Comparing electron affinity, minimum direct gap and ionisation energy across films that contain thallium

Here we look at 10 films that contain thallium. Their electron affinity, minimum direct gap and ionisation energy were calculated with PBEsol, using the unnamed code, and are given in the table.

```
crystal,crystal structure,film,electron affinity (eV),minimum direct gap (eV),ionisation energy (eV)
InTlI2(010),–,"12 Å, Tl at the surface",2.899,1.5,4.2
InTlS2(100),I4/mcm,7.7 Å,4.693,1.3,6.0
RbTlTe(010),Pnma,7.7 Å,2.790,1.1,3.9
VTlO3(010),Pbcm,5.5 Å,4.015,3.1,7.1
Sc2Tl5Bi3Te10(11-20),–,"11 Å, Sc at the surface",4.113,0.8,4.6
In2TlP3(11-20),P3m1,4.2 Å,3.747,1.6,5.3
TlBiTe2(11-20),R-3m,4.5 Å,3.756,1.0,4.7
TlAgTe(010),Pnma,7.3 Å,4.000,0.6,4.5
ScTlS2(11-20),P6_3/mmc,9.3 Å,3.112,1.2,4.3
TlAgSe(010),Pnma,6.9 Å,3.986,0.8,4.7
```

In general, the ionisation energy and the electron affinity go up together, although not in every case. In2TlP3(11-20) and Sc2Tl5Bi3Te10(11-20) depart from this pattern. The ionisation energy is higher for In2TlP3(11-20) (5.3 eV) than for Sc2Tl5Bi3Te10(11-20) (4.6 eV), yet the electron affinity of In2TlP3(11-20), at 3.747 eV, is smaller than the 4.113 eV found for Sc2Tl5Bi3Te10(11-20).

TlBiTe2(11-20) compared with TlAgTe(010) does not follow the tendency either. With 4.7 eV against 4.5 eV, TlBiTe2(11-20) has the higher ionisation energy, yet TlBiTe2(11-20) has an electron affinity of 3.756 eV, which is smaller than the 4.000 eV we got for TlAgTe(010). InTlS2(100) comes out with the largest electron affinity in the table, 4.693 eV, while RbTlTe(010) has the smallest, 2.790 eV.